Values of band gap, formation energy and effective electron mass for 9 crystals that contain chlorine are given below. They were calculated with SIESTA at the vdW-DF-cx level.

\begin{tabular}{lrrrr}
\hline
crystal & structure & band gap (eV) & formation energy (eV/atom) & electron mass (mₑ) \\
\hline
LaYCl6 & P-6 & 3.9 & -2.61 & 4.445 \\
Cs3RbCl4 & Im-3m & 5.3 & -2.44 & 0.427 \\
K3LaCl6 & Fm-3m & 4.6 & -2.29 & 0.504 \\
Cs4ZnHgCl8 & Pm & 3.1 & -1.92 & 0.815 \\
Rb4ZnHgCl8 & Pm & 3.1 & -1.85 & 0.807 \\
K4ZnHgCl8 & Pm & 3.1 & -1.81 & 0.820 \\
HfBN2Cl & I-4m2 & 2.8 & -1.46 & 1.219 \\
CdCl2 & R-3m & 3.5 & -1.33 & 0.359 \\
TiBN2Cl & I-4m2 & 1.3 & -1.17 & 1.581 \\
\hline
\end{tabular}

A larger band gap tends to go with a lower formation energy. This is a tendency, not a strict rule. CdCl2 and Cs4ZnHgCl8 go against this tendency. CdCl2 has the larger band gap of the two (3.5 eV against 3.1 eV). Yet its formation energy is higher: −1.33 eV/atom against −1.92 eV/atom. The formation energy ranges from −2.61 eV/atom for LaYCl6 to −1.17 eV/atom for TiBN2Cl. The formation energy drops at each step down the group in the series K4ZnHgCl8 −1.81 eV/atom, Rb4ZnHgCl8 −1.85 eV/atom, Cs4ZnHgCl8 −1.92 eV/atom.